### Table of ionisation energy and electron affinity for sheets that contain antimony

Below are the calculated ionisation energy and electron affinity of 9 sheets that contain antimony. All values come from r2SCAN+D4 calculations in VASP.

```
crystal	form	ionisation energy (eV)	electron affinity (eV)
Sb2S3	single layer	5.952	5.0
Sb2AsPS8	single layer	5.805	4.6
Sb2Se3	single layer	5.578	4.8
Sb2AsPSe8	single layer	5.444	4.7
Sb2TeSe2	2 layers	5.404	4.6
Bi2Sb2Te3Se3	2 layers	5.214	4.6
Sb2Te3	single layer	5.088	4.2
Sb2Te2Se	single layer	5.079	4.2
BiSbTe3	2 layers	5.045	4.4
```

As a tendency, the electron affinity is larger for the crystals with a higher ionisation energy. Sb2AsPS8 and Sb2AsPSe8 run against this tendency. The ionisation energy is 5.805 eV for Sb2AsPS8 and 5.444 eV for Sb2AsPSe8, but the electron affinity of Sb2AsPS8, 4.6 eV, is smaller than that of Sb2AsPSe8, 4.7 eV. Among these crystals, the ionisation energy is highest for Sb2S3, at 5.952 eV, and lowest for BiSbTe3, at 5.045 eV.